A look at transverse speed of sound and entropy at 298 K in crystals that contain niobium

Each of the 12 crystals that contain niobium in this table comes with its transverse speed of sound and entropy at 298 K, as calculated with PBEsol in Quantum ESPRESSO.

| crystal | structure | transverse speed of sound (km/s) | entropy at 298 K (J/(K·mol of atoms)) |
|---|---|---|---|
| TiNbC2 | P4/mmm | 5.7 | 15 |
| HfNb3C4 | Pm-3m | 4.8 | 17 |
| Nb2MoB6 | R-3m | 5.3 | 15 |
| TaNbW2 | P4/mmm | 2.3 | 33 |
| LiNbO3 | P6_3 | 4.3 | 16 |
| TiNb2B6 | R-3m | 6.3 | 11 |
| BaSrNbAlO6 | F-43m | 4.2 | 20 |
| NbAsP | Cm | 4.0 | 25 |
| Hf2NbC2N | I4mm | 4.1 | 20 |
| Nb2VB6 | R-3m | 5.9 | 13 |
| NbAlRu2 | P4/mmm | 3.6 | 27 |
| NbMo | CsCl type | 3.0 | 29 |

No crystal in the table exceeds the entropy at 298 K of TaNbW2, at 33 J/(K·mol of atoms), and none falls below that of TiNb2B6, at 11 J/(K·mol of atoms). The entropy at 298 K generally moves against the transverse speed of sound. Crystals with a higher transverse speed of sound mostly show a lower entropy at 298 K, even if not all of them do. The trend does not hold for HfNb3C4 and LiNbO3. With 4.8 km/s against 4.3 km/s, HfNb3C4 is the one whose transverse speed of sound is higher, but its entropy at 298 K is higher (17 J/(K·mol of atoms) against 16 J/(K·mol of atoms)).